### A table of distance to the site's neighbours, substitution energy and change in volume per atom for point defects in crystals that contain tellurium

This table collects calculated distance to the site's neighbours, substitution energy and change in volume per atom for 12 point defects in crystals that contain tellurium, obtained with MACE-MPA-0 in MACE.

| crystal | crystal structure | defect | mean distance to neighbours (Å) | substitution energy (eV) | change in volume (%) |
|---|---|---|---|---|---|
| ZnGa2Te4 | I-4 | Pb-doped, cell of 35 atoms | 3.015 | 0.9 | 2.44 |
| InTlTe2 | I4/mcm | Pb-doped, cell of 32 atoms | 3.628 | 0.3 | -1.38 |
| Zn4CdTe4Se | Imm2 | Sb-doped, cell of 50 atoms | 2.950 | 2.0 | 0.90 |
| LiGaTe2 | R3m | Ti-doped, cell of 28 atoms | 2.708 | -0.3 | 1.15 |
| Pb2TeS | R-3m | Se-doped, −1.5% biaxial strain in the (0001) plane, cell of 28 atoms | 3.099 | -0.1 | 0.40 |
| Mg2Zn3Te5 | R3m | In-doped, cell of 30 atoms | 2.876 | 0.6 | 0.76 |
| Mg2Cd2Te3S | Pmm2 | Ga-doped, cell of 32 atoms | 2.721 | 0.5 | -1.60 |
| Sn3Te2Se | P-3m1 | P-doped, cell of 24 atoms | 2.903 | 1.1 | -1.74 |
| MgHgTe2 | I-42d | Cl-doped, cell of 40 atoms | 3.158 | -1.1 | 0.55 |
| In2CuAgTe4 | I-4 | Pb-doped, cell of 32 atoms | 3.064 | 0.7 | 1.39 |
| MgZn6Te2Se5 | R3m | Au-doped, cell of 42 atoms | 2.709 | 1.2 | 0.46 |
| GaIn2Te2Se | P3m1 | Zn-doped, cell of 24 atoms | 2.876 | 0.1 | -0.72 |

Pb-doped ZnGa2Te4 has the largest change in volume per atom in the table, 2.44 %, and P-doped Sn3Te2Se has the smallest, -1.74 %. For these crystals, knowing the substitution energy says little about the change in volume per atom. Taking the 4 crystals that contain zinc separately, their mean change in volume per atom is 1.14 %, compared with -0.24 % for the remaining crystals. Each defect is neutral, and its energy is calculated for atoms exchanged with the pure elements.